Crystals that contain hafnium: calculated minimum direct gap, density and mean nearest-neighbour distance

This table collects rev-vdW-DF2 results for the minimum direct gap, density and mean nearest-neighbour distance of 11 crystals that contain hafnium. I performed the calculations with VASP 6.6.1. The column of mean atomic masses reflects only the composition given by each formula, not the calculations.

| crystal | structure | minimum direct gap (eV) | mean atomic mass (u) | density (g/cm³) | mean nearest-neighbour distance (Å) |
|---|---|---|---|---|---|
| HfSn4Se10 | P-3m1 | 0.75 | 96.2 | 6.125 | 2.73 |
| HfSn2Se6 | P-3m1 | 0.78 | 98.9 | 6.336 | 2.72 |
| ZrHfSn2Se4S4 | P3m1 | 0.91 | 79.3 | 5.369 | 2.64 |
| Hf3Se5S | R3 | 1.20 | 106.9 | 7.276 | 2.61 |
| HfSeS | R3m | 0.95 | 96.5 | 6.862 | 2.61 |
| HfSnSeS3 | P3m1 | 1.39 | 78.7 | 5.638 | 2.59 |
| HfSeS | Cm | 0.53 | 96.5 | 6.824 | 2.58 |
| HfS3 | P2_1/m | 1.16 | 68.7 | 5.637 | 2.34 |
| HfNCl | R-3m | 2.50 | 76.0 | 7.458 | 2.32 |
| Zr3HfO8 | P-4m2 | 4.11 | 48.3 | 7.147 | 2.08 |
| MgHfO3 | P4mm | 2.31 | 50.2 | 6.098 | 2.02 |

At the upper end of the mean nearest-neighbour distance values lies HfSn4Se10 with 2.73 Å. At the lower end lies MgHfO3 with 2.02 Å. In general, the mean atomic mass is higher where the mean nearest-neighbour distance is larger, although the trend is not strict. An exception: HfSn4Se10 has a larger mean nearest-neighbour distance than Hf3Se5S (2.73 Å against 2.61 Å), yet its mean atomic mass of 96.2 u is lower than the 106.9 u of Hf3Se5S. Although the mean nearest-neighbour distance of Hf3Se5S (2.61 Å) is close to that of HfSnSeS3 (2.59 Å), their mean atomic masses differ markedly, at 106.9 u and 78.7 u.